The table holds 10 films with (11-20) faces with their surface energy and work function, all calculated with r2SCAN using VASP 6.6.1.

\begin{tabular}{lrrrr}
\hline
crystal & crystal structure & film & surface energy (J/m²) & work function (eV) \\
\hline
ZrTiN2(11-20) & R-3m & 9.3 Å & 2.710 & 2.585 \\
Zr(11-20) & hcp & 9.6 Å & 1.747 & 3.077 \\
LuB2(11-20) & P6/mmm & 11.3 Å & 2.594 & 3.425 \\
ThCd2(11-20) & P6/mmm & 12.6 Å & 1.052 & 3.946 \\
Ag(11-20) & P6\_3/mmc & 4.3 Å & 1.092 & 4.266 \\
HfBe2(11-20) & P6/mmm & 9.4 Å & 2.751 & 4.309 \\
InNiAg(11-20) & P3m1 & 4.4 Å & 0.943 & 4.379 \\
Si3Ge4C(11-20) & R3m & 9.4 Å & 0.780 & 4.778 \\
NiTeSe(11-20) & P3m1 & 5.6 Å & 0.636 & 4.833 \\
ZnCuTe2(11-20) & P3m1 & 8.3 Å & 0.362 & 5.431 \\
\hline
\end{tabular}

On the whole the surface energy falls as the work function rises, with some exceptions. HfBe2(11-20) and Zr(11-20) do not fit the trend: work function 4.309 eV against 3.077 eV, yet surface energy 2.751 J/m² against 1.747 J/m², so the surface energy of HfBe2(11-20) is higher. The surface energy of HfBe2(11-20), 2.751 J/m², is the highest surface energy here, while that of ZnCuTe2(11-20), 0.362 J/m², is the lowest surface energy. The work function hardly separates Ag(11-20) from HfBe2(11-20) (4.266 eV against 4.309 eV), while the surface energy does: 1.092 J/m² against 2.751 J/m².